Calculated with MACE-MPA-0+D3(BJ) in MACE, the bulk modulus, Debye temperature and longitudinal speed of sound of 16 crystals of 5 elements are collected in the table below. The mean atomic mass is not a calculated result but follows from the formula.

| crystal | structure | bulk modulus (GPa) | elastic Debye temperature (K) | mean atomic mass (u) | longitudinal speed of sound (km/s) |
|---|---|---|---|---|---|
| ZrSi2Ge4SnO16 | Cm | 219.80 | 727 | 33.86 | 8.26 |
| Y2AlGaIn2N6 | Pm | 168.88 | 480 | 49.02 | 6.27 |
| LaLu5ScAlO12 | Cm | 138.20 | 358 | 63.88 | 5.05 |
| SrCaLi8B4O12 | P2/m | 80.86 | 550 | 16.09 | 6.96 |
| LiInBiSb7Te14 | Pm | 37.63 | 174 | 123.73 | 3.04 |
| Hg2GeSnAs3P | P1 | 50.34 | 160 | 106.03 | 3.16 |
| LiTaNbAgO6 | R3 | 130.32 | 433 | 48.47 | 5.53 |
| Zn2Ag4Si2S5O3 | P1 | 55.77 | 231 | 51.67 | 3.95 |
| SrLi2TaNbO7 | P4/mmm | 118.59 | 520 | 40.61 | 6.21 |
| ZrSiGePbO8 | I-4 | 183.09 | 482 | 43.93 | 6.38 |
| ZrTiSi2N4O2 | P1 | 93.74 | 501 | 28.33 | 6.81 |
| Zn2AlGaIn2O8 | C2/m | 164.21 | 504 | 41.79 | 6.55 |
| AlGaCu2Te2Se2 | C2 | 60.05 | 235 | 79.62 | 4.06 |
| Al2GaIn5Sb2P6 | Pm | 66.75 | 249 | 70.45 | 4.57 |
| Zn3In3As2PTe3 | Cm | 58.29 | 220 | 92.02 | 4.00 |
| LaScAlBiO6 | R3 | 144.87 | 482 | 51.58 | 5.97 |

Among these crystals, ZrSi2Ge4SnO16 has the highest longitudinal speed of sound, at 8.26 km/s, while LiInBiSb7Te14 has the lowest, at 3.04 km/s. In general, a higher longitudinal speed of sound goes with a higher Debye temperature in this table. An exception is ZrSiGePbO8 against SrLi2TaNbO7: ZrSiGePbO8 has the higher longitudinal speed of sound of the two (6.38 km/s against 6.21 km/s), yet its Debye temperature of 482 K is lower than that of SrLi2TaNbO7 (520 K). On average, the longitudinal speed of sound is 7.15 km/s for the 3 crystals that contain zirconium and 5.02 km/s for the rest.

It remains open from calculations of this kind whether all these crystals can be made, since some exist only on paper.